**Calculated electron affinity, minimum direct gap and ionisation energy for sheets that contain sulfur**

VASP was used to calculate electron affinity, minimum direct gap and ionisation energy at the PBE+rVV10L level for 7 sheets that contain sulfur, and the table reports the values obtained. Atomic positions and cell parameters were taken from a preceding PBE+D3(BJ) relaxation.

```
crystal                 form  electron affinity (eV)  minimum direct gap (eV)  ionisation energy (eV)
PtSeS               2 layers                   4.695                     0.93                    5.16
BiSbS3              2 layers                   4.985                     0.80                    5.78
WS3             single layer                   4.678                     1.14                    5.82
GaS                 2 layers                   3.933                     2.14                    6.00
ZrHf2S6             2 layers                   5.298                     1.16                    6.35
ZrHfS4              2 layers                   5.335                     1.02                    6.36
ZrS2     parallel, S over Zr                   5.478                     1.64                    6.38
```

On the whole, ionisation energy follows electron affinity. Entries with a larger electron affinity mostly show a higher ionisation energy. Compare PtSeS (electron affinity 4.695 eV, ionisation energy 5.16 eV) with GaS (electron affinity 3.933 eV, ionisation energy 6.00 eV). Here the crystal with the larger electron affinity has the lower ionisation energy. Splitting the table into the 3 crystals that contain zirconium and the remainder gives mean electron affinities of 5.370 eV and 4.573 eV, respectively.